### Results for crystals that contain lithium: band gap and effective electron mass

PBE+D3(BJ) calculations in VASP give the band gap and effective electron mass shown below for 7 crystals that contain lithium. The column of mean atomic mass needs no calculation, since the formula fixes it.

| crystal | mean atomic mass (u) | band gap (eV) | electron mass (mₑ) |
|---|---|---|---|
| LiAsO2 (P3m1) | 28.5 | 1.78 | 1.06 |
| LiAsBr4 (C2/m) | 66.9 | 1.93 | 0.54 |
| Li3AgAuH5 (Imm2) | 33.1 | 0.53 | 0.41 |
| LiAlI4 (I4_1md) | 90.3 | 1.18 | 0.41 |
| LiAlBr4 (Cmmm) | 58.9 | 2.39 | 0.33 |
| LiSbBr2F2 (P4mm) | 54.4 | 1.11 | 0.29 |
| LiAlSn2P4 (I-4) | 49.4 | 1.23 | 0.24 |

No clear link between the band gap and the effective electron mass appears here. LiAsO2 shows the largest effective electron mass here (1.06 mₑ), while LiAlSn2P4 shows the smallest (0.24 mₑ).

Band gaps calculated with PBE+D3(BJ) are usually smaller than measured ones.